The values below were calculated, not measured. They cover net spin moment per atom, density of states near the Fermi level and degree of spin polarisation near the Fermi level for 9 crystals that contain iron and were obtained with r2SCAN in VASP. The crystal structures had been relaxed with PBEsol beforehand. Mean atomic masses were taken from the formulas and were not a result of the calculations.

```json
[
  {"crystal": "Fe2Ni2Pd5Si (P4/mmm)", "net moment per atom (μB)": 0.89, "mean atomic mass (u)": 78.9, "DOS within 0.2 eV of the Fermi level (states/eV per atom)": 0.887, "degree of spin polarisation (%)": 68},
  {"crystal": "GdScFe4 (F-43m)", "net moment per atom (μB)": 2.43, "mean atomic mass (u)": 70.9, "DOS within 0.2 eV of the Fermi level (states/eV per atom)": 0.839, "degree of spin polarisation (%)": 67},
  {"crystal": "Fe2Co3Ni3 (P-4m2)", "net moment per atom (μB)": 1.60, "mean atomic mass (u)": 58.1, "DOS within 0.2 eV of the Fermi level (states/eV per atom)": 0.624, "degree of spin polarisation (%)": 60},
  {"crystal": "Fe6CoNi (Amm2)", "net moment per atom (μB)": 2.34, "mean atomic mass (u)": 56.6, "DOS within 0.2 eV of the Fermi level (states/eV per atom)": 0.599, "degree of spin polarisation (%)": 59},
  {"crystal": "FeCoNi2 (Pmma)", "net moment per atom (μB)": 1.48, "mean atomic mass (u)": 58.0, "DOS within 0.2 eV of the Fermi level (states/eV per atom)": 0.563, "degree of spin polarisation (%)": 57},
  {"crystal": "Fe7Co (P2/m)", "net moment per atom (μB)": 2.47, "mean atomic mass (u)": 56.2, "DOS within 0.2 eV of the Fermi level (states/eV per atom)": 0.547, "degree of spin polarisation (%)": 54},
  {"crystal": "MnFeCo2Pt4 (Pmm2)", "net moment per atom (μB)": 1.51, "mean atomic mass (u)": 126.1, "DOS within 0.2 eV of the Fermi level (states/eV per atom)": 0.547, "degree of spin polarisation (%)": 39},
  {"crystal": "FeSe3C (R-3c)", "net moment per atom (μB)": 0.38, "mean atomic mass (u)": 61.0, "DOS within 0.2 eV of the Fermi level (states/eV per atom)": 0.283, "degree of spin polarisation (%)": 26},
  {"crystal": "MnFePd3Pt3 (Amm2)", "net moment per atom (μB)": 1.17, "mean atomic mass (u)": 126.9, "DOS within 0.2 eV of the Fermi level (states/eV per atom)": 0.623, "degree of spin polarisation (%)": 10}
]
```

Of the crystals listed, Fe2Ni2Pd5Si had the highest degree of spin polarisation near the Fermi level, 68 %, and MnFePd3Pt3 the lowest degree of spin polarisation near the Fermi level, 10 %. A tendency showed between density of states near the Fermi level and degree of spin polarisation near the Fermi level: the two mostly rose together. MnFePd3Pt3 and Fe7Co did not fit the tendency. MnFePd3Pt3 had the higher density of states near the Fermi level, 0.623 states/eV per atom against 0.547 states/eV per atom, and still the lower degree of spin polarisation near the Fermi level, 10 % against 54 %. With a density of states near the Fermi level of 0.624 states/eV per atom, Fe2Co3Ni3 was close to MnFePd3Pt3 at 0.623 states/eV per atom. In degree of spin polarisation near the Fermi level, however, the two stood apart, at 60 % and 10 %. Crystals that contain nickel, 4 in all, averaged 61 % in degree of spin polarisation near the Fermi level, against 39 % for the remaining ones.